Calculated density and volume per atom for crystals of space group P4/mmm that contain antimony

The table lists the density and volume per atom of 13 crystals of space group P4/mmm that contain antimony, calculated with PET-MAD-S 1.6 in UPET. Mean atomic masses are taken from the formulae, not from the calculations.

<table>
<tr><th>crystal</th><th>density (g/cm³)</th><th>volume per atom (Å³)</th><th>mean atomic mass (u)</th></tr>
<tr><td>Al2SbP</td><td>4.28</td><td>20.0</td><td>51.67</td></tr>
<tr><td>GaSb</td><td>6.62</td><td>24.0</td><td>95.74</td></tr>
<tr><td>K2TaSbO6</td><td>6.27</td><td>12.6</td><td>47.69</td></tr>
<tr><td>Pb2SbI</td><td>7.82</td><td>35.2</td><td>165.76</td></tr>
<tr><td>Li3Sb</td><td>3.11</td><td>19.0</td><td>35.65</td></tr>
<tr><td>Pb2SbBr</td><td>7.69</td><td>33.3</td><td>154.02</td></tr>
<tr><td>Ba2SbI</td><td>4.92</td><td>44.1</td><td>130.83</td></tr>
<tr><td>AlSb</td><td>5.19</td><td>23.8</td><td>74.37</td></tr>
<tr><td>Sb</td><td>6.91</td><td>29.3</td><td>121.76</td></tr>
<tr><td>InSb</td><td>6.86</td><td>28.6</td><td>118.29</td></tr>
<tr><td>Cs2AgSbBr6</td><td>4.54</td><td>35.6</td><td>97.49</td></tr>
<tr><td>SnSb</td><td>6.92</td><td>28.8</td><td>120.23</td></tr>
<tr><td>Cs2AgSbI6</td><td>4.75</td><td>44.0</td><td>125.69</td></tr>
</table>

As a tendency, a higher mean atomic mass goes with a larger volume per atom. Compare Sb with Cs2AgSbBr6: the mean atomic mass is 121.76 u against 97.49 u, so higher for Sb, while the volume per atom of Sb is smaller, 29.3 Å³ against 35.6 Å³. Similarly, Pb2SbI has a higher mean atomic mass than Ba2SbI, at 165.76 u compared with 130.83 u, while its volume per atom is smaller, at 35.2 Å³ compared with 44.1 Å³. Ba2SbI has the largest volume per atom (44.1 Å³), while K2TaSbO6 has the smallest volume per atom (12.6 Å³).